# Volume per atom, formation energy and density for a set of crystals that contain germanium

For 8 crystals that contain germanium, the volume per atom, formation energy and density were calculated with HSE06, using the unnamed code, and are collected in the table below.

<table>
<tr><th>crystal</th><th>structure</th><th>volume per atom (Å³)</th><th>formation energy (eV/atom)</th><th>density (g/cm³)</th></tr>
<tr><td>InNi4Ge3</td><td>Im-3m</td><td>13.2</td><td>-0.072</td><td>8.94</td></tr>
<tr><td>CuGeAsTe</td><td>R3m</td><td>24.6</td><td>-0.085</td><td>5.71</td></tr>
<tr><td>CdAg2GeTe4</td><td>I-42m</td><td>32.4</td><td>-0.268</td><td>5.84</td></tr>
<tr><td>Ga2GeS</td><td>I-42d</td><td>22.3</td><td>-0.362</td><td>4.54</td></tr>
<tr><td>Ni2Ru2SiGe</td><td>P4mm</td><td>12.6</td><td>-0.421</td><td>9.21</td></tr>
<tr><td>Ti2Pd3MoGe3</td><td>Amm2</td><td>15.3</td><td>-0.587</td><td>8.80</td></tr>
<tr><td>Lu2GeTe</td><td>I-42d</td><td>36.2</td><td>-0.713</td><td>6.32</td></tr>
<tr><td>CsGeBr3</td><td>Pnma</td><td>35.6</td><td>-1.195</td><td>4.16</td></tr>
</table>

On the whole, the density and the volume per atom move in opposite directions: where the density is higher, the volume per atom is mostly smaller. Compare Lu2GeTe with Ga2GeS: the density is higher for Lu2GeTe (6.32 g/cm³) than for Ga2GeS (4.54 g/cm³), while the volume per atom of Lu2GeTe (36.2 Å³) is larger than that of Ga2GeS (22.3 Å³). This is an exception to the tendency.

The atoms of Lu2GeTe take up more room than those of Ga2GeS, yet Lu2GeTe is denser. The reason is the mean atomic mass, which is 137.5 u for Lu2GeTe and 61.0 u for Ga2GeS. A mean volume per atom of 31.1 Å³ is found for the 3 crystals that contain tellurium, against 19.8 Å³ for the remaining ones.